The table lists the volume per atom and density of 9 crystals of space group Fm-3m, calculated with MS0 in VASP. Note on the mass column: these values follow from the formulas and are not calculated results.

| crystal | volume per atom (Å³) | density (g/cm³) | mean atomic mass (u) |
|---|---|---|---|
| NbMo3 | 16.04 | 9.856 | 95 |
| Ba2SiGeO6 | 11.55 | 6.777 | 47 |
| Ca2SiGeO6 | 9.79 | 4.695 | 28 |
| Sr2SiGeO6 | 10.48 | 5.891 | 37 |
| VMo3 | 14.97 | 9.397 | 85 |
| Ba2InBiO6 | 15.37 | 7.503 | 69 |
| TaMo3 | 15.96 | 12.191 | 117 |
| Ba2ZrPbO6 | 15.38 | 7.224 | 67 |
| TiMo3 | 15.52 | 8.981 | 84 |

Of the crystals in the table, TaMo3 has the highest density (12.191 g/cm³) and Ca2SiGeO6 has the lowest density (4.695 g/cm³). Arranging the crystals by density gives precisely the same sequence as arranging them by mean atomic mass. Consider VMo3 9.397 g/cm³, NbMo3 9.856 g/cm³, TaMo3 12.191 g/cm³. Replacing one element with the next one down its group raises the density at every step. Among the crystals, 4 contain molybdenum. Their mean density is 10.106 g/cm³, while the other crystals have a mean of 6.418 g/cm³.